Surface energy, electron affinity, mean nearest-neighbour distance and minimum direct gap for a set of films with (001) faces that contain selenium

This section reports the surface energy, electron affinity, mean nearest-neighbour distance and minimum direct gap of 9 films with (001) faces that contain selenium. The values were computed at the PBEsol level using VASP.

```json
[
  {"crystal": "MgSe(001)", "crystal structure": "rock salt", "film": "10.9 Å", "surface energy (J/m²)": 0.40, "electron affinity (eV)": 3.390, "mean nearest-neighbour distance (Å)": 2.665, "minimum direct gap (eV)": 2.302},
  {"crystal": "CaSe(001)", "crystal structure": "rock salt", "film": "14.7 Å", "surface energy (J/m²)": 0.43, "electron affinity (eV)": 2.769, "mean nearest-neighbour distance (Å)": 2.909, "minimum direct gap (eV)": 2.003},
  {"crystal": "BaSe(001)", "crystal structure": "rock salt", "film": "9.8 Å", "surface energy (J/m²)": 0.33, "electron affinity (eV)": 2.452, "mean nearest-neighbour distance (Å)": 3.241, "minimum direct gap (eV)": 1.793},
  {"crystal": "PbSe(001)", "crystal structure": "rock salt", "film": "9.2 Å", "surface energy (J/m²)": 0.29, "electron affinity (eV)": 3.774, "mean nearest-neighbour distance (Å)": 2.961, "minimum direct gap (eV)": 0.677},
  {"crystal": "TaSeN(001)", "crystal structure": "P2_1/c", "film": "5.6 Å", "surface energy (J/m²)": 1.22, "electron affinity (eV)": 5.337, "mean nearest-neighbour distance (Å)": 2.110, "minimum direct gap (eV)": 0.592},
  {"crystal": "Pb3Te2Se(001)", "crystal structure": "Immm", "film": "13.4 Å", "surface energy (J/m²)": 0.37, "electron affinity (eV)": 4.282, "mean nearest-neighbour distance (Å)": 3.010, "minimum direct gap (eV)": 0.466},
  {"crystal": "Co2SbAsSe2(001)", "crystal structure": "P2_1", "film": "17.4 Å", "surface energy (J/m²)": 1.06, "electron affinity (eV)": 4.572, "mean nearest-neighbour distance (Å)": 2.350, "minimum direct gap (eV)": 0.306},
  {"crystal": "OsSe2(001)", "crystal structure": "Pa-3", "film": "8.9 Å", "surface energy (J/m²)": 1.37, "electron affinity (eV)": 4.543, "mean nearest-neighbour distance (Å)": 2.397, "minimum direct gap (eV)": 0.271},
  {"crystal": "Pb3TeSe2(001)", "crystal structure": "Immm", "film": "19.8 Å", "surface energy (J/m²)": 0.45, "electron affinity (eV)": 4.248, "mean nearest-neighbour distance (Å)": 2.985, "minimum direct gap (eV)": 0.184}
]
```

The minimum direct gap ranges from 0.184 eV for Pb3TeSe2(001) to 2.302 eV for MgSe(001). Where the minimum direct gap is larger, the electron affinity is mostly smaller. The tendency does not hold for TaSeN(001) and Pb3TeSe2(001). Of the two, TaSeN(001) has the larger minimum direct gap, at 0.592 eV compared with 0.184 eV. Its electron affinity, however, is larger: 5.337 eV compared with 4.248 eV. Among the 3 entries that contain lead, the mean minimum direct gap is 0.442 eV. Among the other entries, it is 1.211 eV.